We collect here the elastic constant C44 and maximum zone-centre phonon frequency without LO shift of 8 crystals of space group P4/mmm that contain sulfur. PET-MAD-S 1.6 calculations in UPET 0.3.1 provide every value.

<table>
<tr><th>crystal</th><th>C44 (GPa)</th><th>max. phonon at Γ, no LO shift (cm⁻¹)</th></tr>
<tr><td>WTeS6</td><td>3</td><td>409.88</td></tr>
<tr><td>K4Cd2CS2</td><td>4</td><td>248.55</td></tr>
<tr><td>LaSc2S4Cl</td><td>9</td><td>334.35</td></tr>
<tr><td>W3MoS12</td><td>14</td><td>472.06</td></tr>
<tr><td>CaPb3Se2S2</td><td>18</td><td>164.55</td></tr>
<tr><td>Sr6GeSN2</td><td>20</td><td>456.00</td></tr>
<tr><td>Sn2SN</td><td>28</td><td>214.55</td></tr>
<tr><td>AlPbS2F</td><td>58</td><td>436.31</td></tr>
</table>

Across the table, the maximum zone-centre phonon frequency without LO shift and the elastic constant C44 appear unrelated. Of all entries, AlPbS2F shows the highest elastic constant C44 (58 GPa), while WTeS6 shows the lowest (3 GPa).